**Calculated mean nearest-neighbour distance, formation energy and effective electron mass of crystals that contain bromine**

The table below lists the mean nearest-neighbour distance, formation energy and effective electron mass of 10 crystals that contain bromine, as calculated with PBE+D3 in CP2K.

| crystal | structure | mean nearest-neighbour distance (Å) | formation energy (eV/atom) | electron mass (mₑ) |
|---|---|---|---|---|
| Cs2GeSnBr3Cl3 | Pmmm | 2.976 | -1.505 | 0.1 |
| Cs2Pb2I3Br2Cl | Fmmm | 3.257 | -1.488 | 0.2 |
| Cs2GeSnBr4Cl2 | Pmmm | 3.008 | -1.474 | 0.2 |
| Cs2Pb2IBr2Cl3 | Fmmm | 3.169 | -1.611 | 0.2 |
| MgZnBr4 | Cmmm | 2.619 | -1.253 | 0.2 |
| CsRbCaZnBr6 | F-43m | 2.916 | -1.877 | 0.3 |
| Cs3RbBr2Cl2 | I4/mmm | 3.563 | -2.060 | 0.4 |
| Li2H4BrClO2 | P2_1/m | 1.451 | -1.403 | 0.4 |
| SnPbBr6 | R3 | 2.725 | -0.958 | 1.3 |
| LiBrO3 | R3m | 1.772 | -0.519 | 1.8 |

The values of formation energy are bounded by those of LiBrO3 and Cs3RbBr2Cl2, at -0.519 eV/atom and -2.060 eV/atom respectively. On the whole, formation energy and mean nearest-neighbour distance move in opposite directions across the table, although individual crystals depart from this. Cs2Pb2I3Br2Cl and CsRbCaZnBr6 form an exception: the higher formation energy belongs to Cs2Pb2I3Br2Cl (-1.488 eV/atom, compared with -1.877 eV/atom), whereas its mean nearest-neighbour distance (3.257 Å) is larger than that of CsRbCaZnBr6 (2.916 Å). Averaged over the 6 crystals that contain caesium, the formation energy is -1.669 eV/atom. For the remaining crystals the mean is -1.033 eV/atom.